## Crystals that contain lead: calculated volume per atom and minimum direct gap

Below are 10 crystals that contain lead with their volume per atom and minimum direct gap, as calculated using Quantum ESPRESSO 7.5 with PBEsol. Mean atomic mass in the table comes from the chemical formula, not from the calculations.

| crystal | structure | volume per atom (Å³) | minimum direct gap (eV) | mean atomic mass (u) |
|---|---|---|---|---|
| Sr2ZrPbO6 | Amm2 | 14.673 | 1.4 | 57.0 |
| Pb4Te2SeS | Pmm2 | 30.135 | 0.2 | 149.4 |
| ScTaPb2O6 | P4/mmm | 13.270 | 2.0 | 73.6 |
| MgPbSeS | P-6m2 | 22.971 | 0.9 | 85.6 |
| CsRbPb2Cl6 | P4/mmm | 35.241 | 1.8 | 84.5 |
| NbTlPb2O6 | Amm2 | 15.294 | 1.7 | 80.8 |
| Pb5Te4Se | I4/mmm | 32.366 | 0.4 | 162.5 |
| SrZrSnPbO6 | P4/mmm | 13.803 | 2.3 | 60.1 |
| Pb5SeS4 | Immm | 26.185 | 0.2 | 124.3 |
| SrZrHfPbO6 | I-4 | 13.652 | 3.4 | 66.1 |

At the top of the volume per atom range sits CsRbPb2Cl6 with 35.241 Å³. At the bottom is ScTaPb2O6 with 13.270 Å³. As a general tendency, a larger volume per atom goes with a higher mean atomic mass in this table.

One exception: Sr2ZrPbO6 has the larger volume per atom (14.673 Å³ against 13.270 Å³ for ScTaPb2O6), yet its mean atomic mass (57.0 u) is lower than that of ScTaPb2O6 (73.6 u). Splitting the table, the 5 crystals that contain oxygen average 14.138 Å³ in volume per atom, while the remaining ones average 29.380 Å³.